This entry collects the distance to the site's neighbours and change in volume per atom of 16 point defects in crystals that contain selenium. All values come from PET-OMat-S+D3(BJ) calculations run in UPET.

| crystal | crystal structure | defect | mean distance to neighbours (Å) | change in volume (%) |
|---|---|---|---|---|
| WMoSe4 | Pmmn | 6.25% Bi | 2.8455 | 2.0 |
| WSe2 | P6_3/mmc | 25% Br, +1% biaxial strain in the (0001) plane | 2.7059 | 1.7 |
| ZrTiSeS3 | P3m1 | Sb-doped, cell of 24 atoms | 2.5775 | 1.3 |
| WSeS | C2/m | Br-doped, cell of 24 atoms | 2.5918 | 1.1 |
| Sn4Se3S5 | P3m1 | 16.7% Br | 2.9514 | 0.9 |
| Hf5Se2S8 | P-3m1 | I-doped, cell of 45 atoms | 2.9426 | 0.7 |
| Ga2SeS | P-6m2 | Br-doped, cell of 32 atoms | 2.6223 | 0.3 |
| GaInTeSe | P3m1 | Ge-doped, cell of 32 atoms | 2.6971 | 0.0 |
| Zr2Sn2SeS7 | P3m1 | 16.7% Sb | 2.6273 | -0.1 |
| Hf2TiSe3S3 | P3m1 | 8.33% P | 2.5526 | -0.6 |
| In4TeSeS2 | R3m | Sb-doped, cell of 32 atoms | 2.8177 | -0.7 |
| BiSbTe2Se | R3m | 25% As | 2.9798 | -0.8 |
| BiSbSe2I2 | Pmn2_1 | P-doped, cell of 24 atoms | 2.6494 | -1.2 |
| Sb2Te2Se | R3m | Mg-doped, cell of 35 atoms | 2.8867 | -1.4 |
| TeSe5 | C2 | 5% Sb | 2.7010 | -1.7 |
| InSe | R3m | Zn-doped, cell of 28 atoms | 2.7667 | -3.1 |

Of the crystals in the table, BiSbTe2Se with 25% As has the largest distance to the site's neighbours, at 2.9798 Å, and Hf2TiSe3S3 with 8.33% P has the smallest, at 2.5526 Å. The change in volume per atom and the distance to the site's neighbours show no clear relation in this table.